Work function, density of states near the Fermi level and mean nearest-neighbour distance of films with (001) faces

For 15 films with (001) faces, the work function, density of states near the Fermi level and mean nearest-neighbour distance were calculated with PBEsol using GPAW, and the results are collected below.

```
crystal	crystal structure	film	work function (eV)	DOS within 0.2 eV of the Fermi level (states/eV per atom)	mean nearest-neighbour distance (Å)
YAs(001)	rock salt	5.7 Å	3.8	0.05	2.84
NiB(001)	Cmcm	5.9 Å	5.3	0.33	1.92
AlAs(001)	rock salt	10.5 Å	4.9	0.37	2.56
MoGe2(001)	Pnma	12.8 Å	4.0	0.37	2.57
Al(001)	fcc	6.0 Å	4.5	0.45	2.84
TaGe2(001)	Fddd	4.4 Å	4.4	0.57	2.62
ScSe(001)	rock salt	13.5 Å	3.2	0.58	2.65
MoB(001)	Cmcm	7.7 Å	4.4	0.68	2.03
S(001)	Pm-3m	5.1 Å	5.5	0.68	2.54
PbSb2(001)	–	7 Å, Sb at the surface	4.8	0.72	3.36
Ta(001)	bcc	8.2 Å	3.9	0.80	2.75
TiAl(001)	C2/m	17.3 Å	3.8	0.82	2.72
Ni2Cu3(001)	C2/m	15.9 Å	4.8	0.88	2.43
Rh3Ru2(001)	–	9 Å, Ru at the surface	5.2	1.49	2.61
Y(001)	–	8 Å, Y at the surface	2.9	2.45	3.43
```

Looking at the density of states near the Fermi level, YAs(001) is at the low end of the table with 0.05 states/eV per atom and Y(001) at the high end with 2.45 states/eV per atom. Knowing the mean nearest-neighbour distance of a crystal in this table tells you little about its density of states near the Fermi level.